Calculations with LAK in VASP gave the formation energy, volume per atom and minimum direct gap of 16 crystals that contain barium, which the table reports. The column of mean atomic mass is derived from the formula alone.

```json
[
  {"crystal": "BaTiSe3 (P3m1)", "formation energy (eV/atom)": -1.2940, "volume per atom (Å³)": 28.3, "minimum direct gap (eV)": 0.8, "mean atomic mass (u)": 84.4},
  {"crystal": "BaCaMg4As4 (P2/m)", "formation energy (eV/atom)": -1.0028, "volume per atom (Å³)": 25.7, "minimum direct gap (eV)": 1.8, "mean atomic mass (u)": 57.4},
  {"crystal": "BaZnNF (P4/nmm)", "formation energy (eV/atom)": -1.7335, "volume per atom (Å³)": 16.6, "minimum direct gap (eV)": 2.1, "mean atomic mass (u)": 58.9},
  {"crystal": "Ba3SeO2 (P-3m1)", "formation energy (eV/atom)": -2.5304, "volume per atom (Å³)": 26.5, "minimum direct gap (eV)": 2.3, "mean atomic mass (u)": 87.2},
  {"crystal": "BaSrScBiO6 (R3)", "formation energy (eV/atom)": -2.6997, "volume per atom (Å³)": 14.7, "minimum direct gap (eV)": 2.3, "mean atomic mass (u)": 57.5},
  {"crystal": "BaCaTi2O6 (Cmcm)", "formation energy (eV/atom)": -3.4232, "volume per atom (Å³)": 12.4, "minimum direct gap (eV)": 2.4, "mean atomic mass (u)": 36.9},
  {"crystal": "Ba2TiSnO6 (Pmm2)", "formation energy (eV/atom)": -3.0010, "volume per atom (Å³)": 13.9, "minimum direct gap (eV)": 3.3, "mean atomic mass (u)": 53.7},
  {"crystal": "Ba3In2O5F2 (I4/mmm)", "formation energy (eV/atom)": -2.8916, "volume per atom (Å³)": 17.1, "minimum direct gap (eV)": 3.4, "mean atomic mass (u)": 63.3},
  {"crystal": "BaSrScNbO6 (R3)", "formation energy (eV/atom)": -3.4170, "volume per atom (Å³)": 14.1, "minimum direct gap (eV)": 3.4, "mean atomic mass (u)": 45.9},
  {"crystal": "Ba2ScTaO6 (Fm-3m)", "formation energy (eV/atom)": -3.5670, "volume per atom (Å³)": 14.4, "minimum direct gap (eV)": 3.8, "mean atomic mass (u)": 59.7},
  {"crystal": "Ba2ZrSnO6 (P4/mmm)", "formation energy (eV/atom)": -3.1309, "volume per atom (Å³)": 14.8, "minimum direct gap (eV)": 4.3, "mean atomic mass (u)": 58.1},
  {"crystal": "BaCaHf2O6 (P4/mmm)", "formation energy (eV/atom)": -3.6738, "volume per atom (Å³)": 14.2, "minimum direct gap (eV)": 4.5, "mean atomic mass (u)": 63.0},
  {"crystal": "Ba2TaGaO6 (Fm-3m)", "formation energy (eV/atom)": -3.0803, "volume per atom (Å³)": 13.5, "minimum direct gap (eV)": 4.6, "mean atomic mass (u)": 62.1},
  {"crystal": "Ba2TaInO6 (Fm-3m)", "formation energy (eV/atom)": -3.0722, "volume per atom (Å³)": 14.7, "minimum direct gap (eV)": 4.9, "mean atomic mass (u)": 66.6},
  {"crystal": "BaSrW2O8 (I-4)", "formation energy (eV/atom)": -2.9647, "volume per atom (Å³)": 16.1, "minimum direct gap (eV)": 5.0, "mean atomic mass (u)": 60.1},
  {"crystal": "BaBIF4 (F-43m)", "formation energy (eV/atom)": -3.0966, "volume per atom (Å³)": 19.3, "minimum direct gap (eV)": 5.5, "mean atomic mass (u)": 50.1}
]
```

The formation energy is highest for BaCaMg4As4, at -1.0028 eV/atom, and lowest for BaCaHf2O6, at -3.6738 eV/atom. As a tendency, the crystals with the larger volumes per atom also have the higher formation energies. The tendency does not hold for BaBIF4 compared with BaSrScBiO6. Although the volume per atom of BaBIF4 is larger, at 19.3 Å³ against 14.7 Å³, its formation energy of -3.0966 eV/atom is lower than the -2.6997 eV/atom of BaSrScBiO6. Likewise, Ba2ScTaO6 has a larger volume per atom than Ba2TaGaO6 (14.4 Å³ against 13.5 Å³) and still shows a lower formation energy (-3.5670 eV/atom against -3.0803 eV/atom). Averaged over the 12 crystals that contain oxygen, the formation energy is -3.1210 eV/atom. For the remaining crystals it is -1.7817 eV/atom.